Below are outward shift of the neighbours and maximum shift of a host atom of 6 manganese vacancies. We calculated them with the chgnet package at the CHGNet 0.3.0 level.

| crystal | crystal structure | defect | mean outward shift of neighbours (Å) | max. shift of a host atom (Å) |
|---|---|---|---|---|
| K6MnO4 | P6_3mc | Mn vacancy, cell of 43 atoms | 0.4 | 1.10 |
| MnO | R-3m | Mn vacancy, +4.5% biaxial strain in the (0001) plane, cell of 31 atoms | 0.2 | 0.32 |
| MnNiF4 | Cmmm | Mn vacancy, cell of 23 atoms | 0.2 | 0.28 |
| Ti2MnNiO6 | R3 | Mn vacancy, cell of 39 atoms | 0.1 | 0.15 |
| MnRh2O4 | spinel | Mn vacancy, cell of 27 atoms | 0.1 | 0.09 |
| MnAl2O4 | spinel | Mn vacancy, cell of 27 atoms | 0.1 | 0.12 |

Crystals with a larger outward shift of the neighbours mostly have a larger maximum shift of a host atom as well. The largest maximum shift of a host atom in the table belongs to the Mn vacancy in K6MnO4, at 1.10 Å. The smallest belongs to the Mn vacancy in MnRh2O4, at 0.09 Å.